# Crystals that contain selenium and their calculated formation energy, band gap and density

In the table below are the formation energy, band gap and density of 10 crystals that contain selenium. These values were not taken from elsewhere but calculated by us with PBEsol in VASP. The mean atomic mass depends only on the formula, so it is not an outcome of the calculations. As is usual for PBEsol, the calculated band gaps are expected to be smaller than those found by measurement.

```
crystal,formation energy (eV/atom),mean atomic mass (u),band gap (eV),density (g/cm³)
Ba5Se4S (Immm),-2.084,103.46,1.850,4.99
Ba2LaAg5Se6 (C2/m),-1.016,101.91,1.097,6.69
RhSbSe (P2_13),-0.599,101.21,0.692,8.61
Zn3HgSe4 (P3m1),-0.521,89.08,0.186,6.18
Zn2CdTe2Se (P3m1),-0.425,96.22,0.165,5.70
Hg6Te5Se (Cmmm),-0.068,160.04,0.000,10.04
P3Se2S (P-3m1),0.229,47.15,0.000,4.50
Ti2FeSe2S2 (C2/m),-1.113,53.38,0.000,5.68
Ga4In4TeSe6S (Amm2),-0.444,85.73,0.000,5.74
CdCu2SnSe4 (Ama2),-0.283,84.26,0.000,5.80
```

In most cases, the crystals whose formation energy is higher are those whose band gap is smaller. This tendency does not hold everywhere. Zn3HgSe4 has a higher formation energy than Ti2FeSe2S2 (−0.521 eV/atom against −1.113 eV/atom), yet its band gap of 0.186 eV is larger than the 0.000 eV of Ti2FeSe2S2.